### Band gaps across a set of crystals that contain oxygen

VASP was used with PBE to calculate band gaps. The calculations cover 14 crystals that contain oxygen. The table below gives the results. The calculations start from structures that had already been relaxed with r2SCAN. Mean atomic masses are taken from the chemical formulas. They are not outputs of the calculations.

| crystal | mean atomic mass (u) | band gap (eV) |
|---|---|---|
| Si3GeO8 (P3) | 24 | 4.835 |
| NbVO5 (Cm) | 32 | 1.736 |
| Li2NbSbO6 (P4/m) | 32 | 1.673 |
| SnSiO4 (P2_1) | 35 | 3.185 |
| YScO3 (R-3c) | 36 | 3.773 |
| Li2NbBiO6 (P4/m) | 41 | 0.000 |
| HfTi2WO8 (Cm) | 49 | 0.000 |
| HfMoO5 (Pm) | 51 | 0.748 |
| In2CdGeO6 (P-6m2) | 51 | 0.000 |
| NbIrRu2O8 (Imm2) | 51 | 0.000 |
| In2O3 (Ia-3) | 56 | 1.137 |
| Ti2Pb3O7 (I4/mmm) | 69 | 1.520 |
| Zr6CO (P312) | 72 | 0.000 |
| HfNb2Pb3O9 (Cmmm) | 75 | 0.000 |

As a rule, the mean atomic mass is lower in crystals whose band gap is larger. Compare Ti2Pb3O7 with Li2NbBiO6. The band gap is 1.520 eV for Ti2Pb3O7 and 0.000 eV for Li2NbBiO6, so it is larger for Ti2Pb3O7. The mean atomic mass is 69 u for Ti2Pb3O7 and 41 u for Li2NbBiO6, which is higher for Ti2Pb3O7.